The table summarizes the mean nearest-neighbour distance and formation energy computed for 8 crystals of three elements, using the PET-OMAD-S method as implemented in UPET 0.3.1. Mean atomic masses were obtained from the formulae rather than from the calculations.

| crystal | structure | mean nearest-neighbour distance (Å) | mean atomic mass (u) | formation energy (eV/atom) |
|---|---|---|---|---|
| Mg2SeS | Pmmn | 2.61 | 39.9 | −1.37 |
| Na2Zn2S3 | P2_1/c | 2.43 | 39.0 | −0.91 |
| Ag5AuSn2 | Pmm2 | 2.90 | 121.7 | −0.06 |
| Li3MgTl4 | P-4m2 | 3.06 | 107.8 | −0.13 |
| Nb2MoN3 | P-3m1 | 2.16 | 54.0 | −0.86 |
| Pb4Te3Se | R-3m | 3.16 | 161.3 | −0.41 |
| TiTaSi | P4/nmm | 2.59 | 85.6 | −0.56 |
| Ga2InN3 | Imm2 | 1.98 | 49.4 | −0.38 |

The upper end of the mean nearest-neighbour distance range is occupied by Pb4Te3Se (3.16 Å) and the lower end by Ga2InN3 (1.98 Å). In most cases, the mean atomic mass is higher where the mean nearest-neighbour distance is larger. An exception is provided by Mg2SeS and Nb2MoN3: Mg2SeS has the larger mean nearest-neighbour distance (2.61 Å against 2.16 Å), yet its mean atomic mass is lower (39.9 u against 54.0 u).